Calculated defect formation energy and maximum shift of a host atom of oxygen interstitials in crystals that contain silver

We calculated the defect formation energy and maximum shift of a host atom of 8 oxygen interstitials in crystals that contain silver with PBEsol, using VASP. The results are given in the table.

```
crystal,crystal structure,defect,defect formation energy (eV),max. shift of a host atom (Å)
Ga2CuAgSe4,I-4,"O interstitial, cell of 33 atoms",-0.46,0.553
Na3Ag3I2O2,P-4m2,"O interstitial, cell of 31 atoms",0.17,0.495
AgO,I4_1/a,"O interstitial, cell of 33 atoms",1.29,0.886
Ag3O4,P2_1/c,"O interstitial, cell of 29 atoms",1.14,0.894
Ag,hcp,"O interstitial, cell of 37 atoms",0.30,0.182
Ag3AsO4,P-43n,"O interstitial, cell of 33 atoms",1.15,0.338
GaAgO2,R-3m,"O interstitial, cell of 29 atoms",1.99,0.300
ZnAg3,P6_3/mmc,"O interstitial, cell of 25 atoms",-0.37,0.285
```

The maximum shift of a host atom ranges from 0.182 Å for the O interstitial in Ag to 0.894 Å for the O interstitial in Ag3O4. We find no clear link between the maximum shift of a host atom and the defect formation energy here. Crystals that contain oxygen (5 of them) have a mean maximum shift of a host atom of 0.583 Å, compared with 0.340 Å for the others. The defects carry no charge. Their energies refer to atoms exchanged with the pure elements.